We calculated the mean nearest-neighbour distance and density of 10 crystals that contain bismuth with PBEsol in VASP, and the table summarizes the results. These results do not establish that every crystal listed can be made. Some exist only as computed structures.

```
crystal     structure  mean nearest-neighbour distance (Å)  density (g/cm³)
MgCuBi         P4/nmm                               2.7781             7.90
In2BiSb          Pmm2                               3.0409             8.18
SnBi3            R-3m                               3.1370             9.72
LiAg2Bi       Heusler                               2.9446             9.12
GePbBi2Te5         P1                               2.9504             7.47
Tl2BiSbS4        C2/m                               2.8570             7.07
Re3Bi2S3        P-62m                               2.4887            11.62
In5BiSb3P         R3m                               2.7474             5.88
Y2Pt2BiSb         R3m                               2.8208            10.43
Hf6CoBi2        P-62m                               2.7993            13.77
```

Looking at the density column, the largest value is 13.77 g/cm³ for Hf6CoBi2 and the smallest is 5.88 g/cm³ for In5BiSb3P. We see no clear trend connecting the mean nearest-neighbour distance to the density here. The mean density is 7.89 g/cm³ for the 4 crystals that contain antimony and 9.93 g/cm³ for all others.